## Worked example: Young's modulus and lattice parameter a of crystals with the rock-salt structure

The following table contains calculated values of Young's modulus and lattice parameter a for 9 crystals with the rock-salt structure. The calculations were carried out in UPET with PET-OMAD-S.

| crystal | Young's modulus (GPa) | a (Å) |
|---|---|---|
| YS | 107 | 5.4575 |
| BaO | 97 | 5.5102 |
| NiSe | 97 | 4.8970 |
| AlAs | 82 | 5.2424 |
| PdTe | 77 | 5.5180 |
| SnAs | 77 | 5.7106 |
| GaAs | 66 | 5.3067 |
| CsCl | 17 | 6.8890 |
| KI | 14 | 7.0064 |

- In general, the Young's modulus tends to be lower where the lattice parameter a is larger. This is a tendency, not a strict rule.
- An exception to this tendency is formed by YS and AlAs. The lattice parameter a of YS is larger (5.4575 Å against 5.2424 Å), yet its Young's modulus (107 GPa) is higher than that of AlAs (82 GPa).
- A second case of this kind is given by BaO and GaAs. The lattice parameter a is 5.5102 Å for BaO and 5.3067 Å for GaAs, so it is larger for BaO. The Young's modulus, however, is 97 GPa for BaO and 66 GPa for GaAs, which means that it is higher for BaO.
- The highest Young's modulus in the table is found for YS (107 GPa), and the lowest Young's modulus for KI (14 GPa).